**A table of calculated mean nearest-neighbour distance and density for crystals that contain nickel**

Using UPET 0.3.1 and PET-OMat-S, we determined the mean nearest-neighbour distance and density of 19 crystals that contain nickel. The table summarizes these results. Values of the mean atomic mass were taken from the formula of each crystal rather than from the calculations.

```
crystal              mean atomic mass (u)  mean nearest-neighbour distance (Å)  density (g/cm³)
Hf6NiSb2 (P-62m)                   152.57                                2.802             12.2
Ti2Ta2NiRu5 (P4mm)                 102.17                                2.647             11.5
NiRu2Mo (P-6m2)                     89.20                                2.616             10.8
AlNiRu2 (F-43m)                     71.95                                2.582              9.0
Al3NiRhIr (P4mm)                    72.46                                2.556              9.2
MnFeNi5Pt (P4/mmm)                  74.92                                2.534             10.5
Ni6CuAu5 (Pmm2)                    116.71                                2.512             12.3
Al4CoNiCu2 (P4/mmm)                 44.08                                2.510              5.9
Al4CoNi2Rh (P4/mmm)                 48.39                                2.498              6.5
Co2NiCu (R-3m)                      60.03                                2.479              9.0
Al4Fe2CoNi (P4/mmm)                 42.16                                2.470              6.0
NiGe (P6/mmm)                       65.66                                2.465              7.6
ZrNiRuSi2 (I-4m2)                   61.43                                2.455              6.9
AlNi (Pnma)                         42.84                                2.455              5.8
Ni4Ir4Si5Ge3 (Pm)                   85.12                                2.376             10.1
NiS (rock salt)                     45.38                                2.363              5.7
NiP2 (Pnnm)                         40.21                                2.225              4.8
Co2NiS4 (spinel)                    43.54                                2.195              5.0
NiS (P6_3/mmc)                      45.38                                2.162              4.9
```

In general, a higher density went together with a larger mean nearest-neighbour distance, although not in every case. One deviation concerned Ni4Ir4Si5Ge3 and Al4CoNiCu2. Although Ni4Ir4Si5Ge3 had the higher density, with 10.1 g/cm³ against 5.9 g/cm³, its mean nearest-neighbour distance (2.376 Å) was smaller than that of Al4CoNiCu2 (2.510 Å). The extremes of the mean nearest-neighbour distance were 2.802 Å for Hf6NiSb2 and 2.162 Å for NiS (P6_3/mmc).